### Crystals of three elements: maximum atomic spin moments

Using PBEsol in FLEUR, we calculated the maximum atomic spin moments of 14 crystals of three elements, and the results are listed below. The geometries come from an earlier relaxation with PBE. The mean atomic mass is not a calculated result. It follows directly from the formula.

| crystal | structure | max. spin moment of an atom (μB) | mean atomic mass (u) |
|---|---|---|---|
| MnFe2Pt9 | P4/mmm | 3.744 | 160 |
| Eu2CdHg | Heusler | 6.775 | 154 |
| MnHgTe2 | P-4m2 | 4.133 | 128 |
| MnAuSb | I-4m2 | 4.087 | 125 |
| Co2RhIr | R-3m | 1.714 | 103 |
| PrMg2Cd | Heusler | 2.240 | 75 |
| RuPbO3 | cubic perovskite | 1.006 | 71 |
| Fe2CoPd | P2/m | 2.758 | 69 |
| LaMn2Si2 | I4/mmm | 1.883 | 61 |
| Al3CoAg2 | P3m1 | 0.520 | 59 |
| Mn6ZnGe | P4/mmm | 1.979 | 58 |
| BaRuO3 | cubic perovskite | 1.182 | 57 |
| ZrFeH2 | Cmmm | 1.547 | 37 |
| LiVO2 | I4_1/amd | 1.349 | 22 |

Of all entries, Eu2CdHg has the largest maximum atomic spin moment at 6.775 μB, and Al3CoAg2 has the smallest maximum atomic spin moment at 0.520 μB. On the whole, maximum atomic spin moment and mean atomic mass go together here: where the maximum atomic spin moment is larger, the mean atomic mass is usually higher too.

Exceptions exist. Take Mn6ZnGe: its maximum atomic spin moment, 1.979 μB, is larger than that of RuPbO3, 1.006 μB. Yet its mean atomic mass, 58 u, is lower than that of RuPbO3, 71 u. Fe2CoPd also breaks the pattern relative to Co2RhIr. With 2.758 μB, its maximum atomic spin moment is larger than the 1.714 μB of Co2RhIr, while its mean atomic mass is lower, at 69 u compared with 103 u.